Below are the formation energy and maximum zone-centre phonon frequency without LO shift of 12 crystals that contain cobalt. All values were calculated with PBEsol using VASP.

```
crystal               formation energy (eV/atom)  max. phonon at Γ, no LO shift (cm⁻¹)
MgCoO2 (R-3m)                              -1.72                                550.24
CoPt7 (Fm-3m)                              -0.02                                211.13
CoNiIrMo (Pmmm)                            -0.10                                240.74
V3Co (Pm-3n)                               -0.22                                389.42
FeCo (CsCl type)                           -0.03                                248.54
CoPtSi2 (P4/mmm)                           -0.37                                394.45
ZrInFeCo (F-43m)                           -0.21                                227.64
CoPtSi2 (Pmc2_1)                           -0.73                                438.97
Ta2Co (antifluorite)                        0.28                                226.96
CoNiSn4 (P4/mmm)                           -0.20                                201.20
CdCoNiGe (P4mm)                            -0.11                                249.10
Al2CoW (P4/mmm)                            -0.26                                376.71
```

None of the other crystals reaches the formation energy of Ta2Co, which is 0.28 eV/atom, and none goes below that of MgCoO2, which is -1.72 eV/atom. As a rough rule here, the higher the formation energy, the lower the maximum zone-centre phonon frequency without LO shift.

Compare FeCo with CoNiSn4. The formation energy is higher for FeCo (-0.03 eV/atom against -0.20 eV/atom), but the maximum zone-centre phonon frequency without LO shift of FeCo is higher (248.54 cm⁻¹ against 201.20 cm⁻¹). The same happens with CdCoNiGe and ZrInFeCo. At -0.11 eV/atom, CdCoNiGe has the higher formation energy (-0.21 eV/atom for ZrInFeCo), and still its maximum zone-centre phonon frequency without LO shift of 249.10 cm⁻¹ is higher than the 227.64 cm⁻¹ found for ZrInFeCo.

As a caveat, this kind of calculation does not show which of these crystals can be made, and some exist only on paper.